The table gives volume per atom, formation energy and minimum direct gap for 10 crystals that contain aluminium, calculated with PBEsol in VASP 6.6.1.

```
crystal,structure,volume per atom (Å³),formation energy (eV/atom),minimum direct gap (eV)
AlGa2In2As5,I-4m2,24.87,-0.2731,0.2
Al5SbAs2P2,R3m,23.07,-0.3815,0.7
AlAgSe2,P-4m2,24.08,-0.5410,0.7
Ti2AlNi2Sb,R3m,15.96,-0.6003,0.5
AlGaIn2S6,P1,23.76,-0.6983,1.4
Al3B3P2N4,Cm,10.68,-0.7103,1.6
Al2Ga5InN8,I-4m2,11.62,-0.7309,1.7
VAlO4,Cmcm,10.80,-2.6932,3.1
AlPO4,P6_3mc,17.68,-2.7190,5.5
MgZrAl2O6,P4/mmm,9.50,-2.7989,2.7
```

The largest minimum direct gap is that of AlPO4, at 5.5 eV, and the smallest is that of AlGa2In2As5, at 0.2 eV. Minimum direct gap and formation energy tend to move in opposite directions in this table.

The tendency fails for Al5SbAs2P2 and Ti2AlNi2Sb: minimum direct gap 0.7 eV against 0.5 eV, formation energy -0.3815 eV/atom against -0.6003 eV/atom. The crystal with the larger minimum direct gap, Al5SbAs2P2, has the higher formation energy. For the 3 crystals that contain oxygen, the minimum direct gap averages 3.8 eV. The remaining crystals average 1.0 eV.